Point defects in crystals that contain sulfur: change in volume per atom and distance to the site's neighbours

I calculated the change in volume per atom and distance to the site's neighbours of 10 point defects in crystals that contain sulfur with PBEsol in GPAW 26.7.0, and the table below lists the results.

| crystal | crystal structure | defect | change in volume (%) | mean distance to neighbours (Å) |
|---|---|---|---|---|
| GaCuS2 | I-42d | Si-doped, cell of 32 atoms | 0.2 | 2.286 |
| Al2GaInS6 | R3 | Cd-doped, cell of 30 atoms | 2.4 | 2.631 |
| SiGeS4 | I-4 | As-doped, cell of 30 atoms | 0.0 | 2.396 |
| AlAgS2 | P3m1 | 5.56% P | 0.4 | 2.472 |
| Cs6ZnSnS6 | Cm | P-doped, cell of 28 atoms | 0.2 | 2.447 |
| PtSnS | P2_13 | 25% I | 7.3 | 2.729 |
| BaCu2S2 | I4/mmm | Cs-doped, cell of 25 atoms | 1.7 | 3.310 |
| CdS2 | Pa-3 | 12.5% Cl | 1.8 | 2.660 |
| PbS2 | I4/mcm | P-doped, cell of 24 atoms | -0.2 | 2.106 |
| Ga2CuAsS2 | I-4m2 | In-doped, cell of 30 atoms | 1.4 | 2.533 |

Of all entries, PtSnS with 25% I comes out with the largest change in volume per atom (7.3 %), while P-doped PbS2 has the smallest (-0.2 %). I see the distance to the site's neighbours and the change in volume per atom rising together in most cases: a crystal with a larger distance to the site's neighbours usually has a larger change in volume per atom. Cs-doped BaCu2S2 does not fit this: its distance to the site's neighbours is larger than that of Cd-doped Al2GaInS6 (3.310 Å against 2.631 Å), yet its change in volume per atom is smaller (1.7 % against 2.4 %).